Each row gives one of 7 point defects in crystals that contain oxygen, with the density of states near the Fermi level, defect formation energy and maximum shift of a host atom calculated with PBEsol in the unnamed plane-wave code.

```
crystal,crystal structure,defect,DOS within 0.4 eV of the Fermi level (states/eV per atom),defect formation energy (eV),max. shift of a host atom (Å)
Mg2BiO4,spinel,"Bi-on-Mg antisite, cell of 28 atoms",0.2,3.9,0.105
Re3MoO12,P4/mmm,"O vacancy (site 4 of 4), cell of 31 atoms",0.3,3.8,0.135
Sr4AlMoO8,Cmmm,"Mo interstitial, cell of 29 atoms",0.3,8.3,0.653
NbVO4,I4_1md,"O vacancy (next to 1 Nb and 2 V), cell of 35 atoms",0.4,5.3,0.447
RhIrO4,Cmmm,"O vacancy (next to 2 Ir and 1 Rh), cell of 23 atoms",0.5,3.3,0.176
Cu6SnO8,Fm-3m,"Sn interstitial, cell of 31 atoms",0.5,0.8,0.056
LaCu7O12,Im-3,"O vacancy, cell of 39 atoms",0.5,1.1,0.160
```

In most cases, a crystal with a larger maximum shift of a host atom also has a higher defect formation energy. The O vacancy in RhIrO4 runs against this: its maximum shift of a host atom is larger than that of the Bi-on-Mg antisite in Mg2BiO4 (0.176 Å against 0.105 Å), yet its defect formation energy is lower (3.3 eV against 3.9 eV). Each defect is neutral, and its energy is for atoms exchanged with the pure elements.